The values below are Fermi velocity and density of states near the Fermi level of 7 elemental crystals, computed with r2SCAN as implemented in Quantum ESPRESSO 7.5. Before these calculations, all structures had been relaxed with LDA.

\begin{tabular}{lrrr}
\hline
crystal & structure & mean Fermi velocity (×10⁵ m/s) & DOS within 0.2 eV of the Fermi level (states/eV per atom) \\
\hline
Cu & I4/mmm & 11.7 & 0.28 \\
Cu & bcc & 11.8 & 0.28 \\
Fe & bcc & 5.1 & 0.59 \\
Fe & hcp & 4.0 & 1.09 \\
Ta & bcc & 6.4 & 1.23 \\
La & hcp & 4.5 & 1.45 \\
Fe & fcc & 4.0 & 1.49 \\
\hline
\end{tabular}

Where the density of states near the Fermi level is higher, the Fermi velocity is usually lower. Against this tendency, La combines a higher density of states near the Fermi level than Fe (hcp) (1.45 states/eV per atom against 1.09 states/eV per atom) with a Fermi velocity that is higher (4.5 ×10⁵ m/s against 4.0 ×10⁵ m/s).